**Electron affinity, mean nearest-neighbour distance, ionisation energy and band gap in a set of films that contain aluminium**

The electron affinity, mean nearest-neighbour distance, ionisation energy and band gap tabulated here were calculated for 16 films that contain aluminium. The calculations used r2SCAN and were run in VASP.

| crystal | crystal structure | film | electron affinity (eV) | mean nearest-neighbour distance (Å) | ionisation energy (eV) | band gap (eV) |
|---|---|---|---|---|---|---|
| AlBN2(010) | Cm | 4.0 Å | 3.45 | 1.5162 | 4.928 | 1.5 |
| Al2InP3(100) | Imm2 | 4.0 Å | 3.58 | 2.3206 | 6.109 | 2.5 |
| AlGa4P5(11-20) | R3m | 7.7 Å | 4.14 | 2.3295 | 5.696 | 1.6 |
| ScAl5N6(010) | C2/m | 8.8 Å | 3.69 | 1.9462 | 4.847 | 1.2 |
| AlBPN(11-20) | P3m1 | 6.3 Å | 3.19 | 1.6929 | 5.445 | 2.3 |
| AlInTl2Se4(100) | I-42m | 4.0 Å | 4.47 | 2.6756 | 5.866 | 1.4 |
| Al2Si2O7(001) | C2/c | 4.4 Å | 1.98 | 1.6216 | 6.472 | 4.5 |
| AlIn2AsP2(010) | Cm | 6.2 Å | 4.61 | 2.4313 | 5.501 | 0.9 |
| AlN(110) | zinc blende | 7.7 Å | 2.79 | 1.8362 | 5.636 | 2.8 |
| Al3Ga2P5(010) | Cm | 3.9 Å | 3.67 | 2.2773 | 6.138 | 2.5 |
| Al5GaSb6(010) | Cm | 13.2 Å | 4.05 | 2.6624 | 4.995 | 0.9 |
| Al2GaAsP2(11-20) | P3m1 | 3.9 Å | 3.65 | 2.3032 | 6.045 | 2.4 |
| Al2InAs3(11-20) | P3m1 | 8.2 Å | 3.97 | 2.4636 | 5.495 | 1.5 |
| ZnAlAsSe(11-20) | R3m | 8.0 Å | 3.61 | 2.4040 | 5.857 | 2.2 |
| Al2GaAs2P(010) | Imm2 | 17.8 Å | 4.18 | 2.3918 | 5.527 | 1.3 |
| AlAs(10-10) | wurtzite | 10.5 Å | 3.69 | 2.4136 | 5.606 | 1.9 |

Of the crystals listed, AlInTl2Se4(100) has the largest mean nearest-neighbour distance, at 2.6756 Å, and AlBN2(010) the smallest mean nearest-neighbour distance, at 1.5162 Å. Taken as a whole, the table suggests that a larger electron affinity usually accompanies a larger mean nearest-neighbour distance. ZnAlAsSe(11-20) and ScAl5N6(010) illustrate an exception: the mean nearest-neighbour distance of ZnAlAsSe(11-20) (2.4040 Å) is larger than that of ScAl5N6(010) (1.9462 Å), but the electron affinity of ZnAlAsSe(11-20) (3.61 eV) is smaller than that of ScAl5N6(010) (3.69 eV).